Density, volume per atom and band gap for a set of crystals of space group Amm2 that contain arsenic

Collected here are the density, volume per atom and band gap of 8 crystals of space group Amm2 that contain arsenic, as obtained from r2SCAN calculations in GPAW 26.7.0. No calculation is needed for the mean atomic mass, which is given by the formula.

| crystal | density (g/cm³) | volume per atom (Å³) | mean atomic mass (u) | band gap (eV) |
|---|---|---|---|---|
| In3BSb2As2 | 5.7 | 27.22 | 93.6 | 0.00 |
| AlIn3SbAs3 | 5.2 | 28.49 | 89.7 | 0.31 |
| Cu6SbAsSe8 | 5.7 | 22.13 | 75.6 | 0.00 |
| Al3GaSb3As | 4.4 | 27.66 | 73.9 | 0.20 |
| Al2InBSb2As2 | 4.8 | 24.59 | 71.6 | 0.00 |
| Cu8SbAs3 | 8.1 | 14.65 | 71.2 | 0.00 |
| Al2Ga2SbAs2P | 4.3 | 23.77 | 62.0 | 0.72 |
| AlB3As4 | 4.6 | 16.06 | 44.9 | 0.74 |

A mean band gap of 0.39 eV is found for the 5 crystals that contain aluminium, compared with 0.00 eV for the others. A tendency can be seen for the density to be lower in crystals whose band gap is larger. AlIn3SbAs3 and Al3GaSb3As run against this tendency: the band gap of AlIn3SbAs3 is larger (0.31 eV against 0.20 eV), yet its density is higher (5.2 g/cm³ against 4.4 g/cm³).